# Computed formation energy and maximum atomic spin moment across crystals of space group P-62m that contain phosphorus

Listed below are the formation energy and maximum atomic spin moment of 19 crystals of space group P-62m that contain phosphorus. The numbers come from calculations with PBE as the method and VASP as the code. No calculation enters the mean atomic mass, which follows from the composition given by each formula.

```
crystal,formation energy (eV/atom),max. spin moment of an atom (μB),mean atomic mass (u)
FeAgP,0.351,2.6,64.9
MnAgP,0.163,3.9,64.6
Mn3Cu3AsP2,-0.074,3.1,54.7
CrFePt2P2,-0.280,2.6,93.3
CrFePd2P2,-0.282,2.8,63.8
Mn3Pd3AsP2,-0.325,3.7,69.0
Mn4P2C,-0.356,2.1,42.0
MnPtP,-0.364,3.2,93.7
Mn3Ru3AsP2,-0.367,3.5,67.2
Mn3Ni3AsP2,-0.435,2.7,53.1
Co2NiRhP2,-0.464,0.4,56.9
Co2P,-0.511,0.8,49.6
V2Cr2BP2,-0.518,0.2,39.8
Mn2P,-0.544,2.7,46.9
CrFeCo2P2,-0.553,1.9,47.9
V2Mn2P2C,-0.567,1.9,40.8
MnNiP,-0.569,2.4,48.2
V4BAsP,-0.602,0.0,45.8
V3FeP2C,-0.611,0.0,40.4
```

Crystals with a higher mean atomic mass tend to have a larger maximum atomic spin moment as well. The tendency does not hold for Co2NiRhP2 compared with Mn2P. With 56.9 u its mean atomic mass is higher than the 46.9 u of Mn2P, while its maximum atomic spin moment of 0.4 μB is smaller than 2.7 μB. Splitting the table into the 4 crystals that contain vanadium and the rest gives mean maximum atomic spin moment values of 0.5 μB and 2.6 μB. Close agreement in mean atomic mass between V2Mn2P2C and V3FeP2C, at 40.8 u and 40.4 u, is not matched in maximum atomic spin moment, which comes to 1.9 μB and 0.0 μB respectively.